This table gives the Fermi velocity and lattice parameter a of 9 crystals with the hcp structure. The figures were calculated, using PBEsol within VASP 6.6.1.

\begin{tabular}{lrr}
\hline
crystal & mean Fermi velocity (×10⁵ m/s) & a (Å) \\
\hline
Au & 12.8 & 2.86 \\
Sn & 12.5 & 3.37 \\
Bi & 11.0 & 3.53 \\
W & 5.2 & 2.75 \\
V & 3.3 & 2.58 \\
Mn & 3.2 & 2.45 \\
Ce & 2.6 & 3.08 \\
Tb & 0.8 & 3.47 \\
Tm & 0.4 & 3.52 \\
\hline
\end{tabular}

Knowing the Fermi velocity of a crystal here tells us little about its lattice parameter a. Of the crystals listed, Bi has the largest lattice parameter a (3.53 Å) and Mn the smallest (2.45 Å).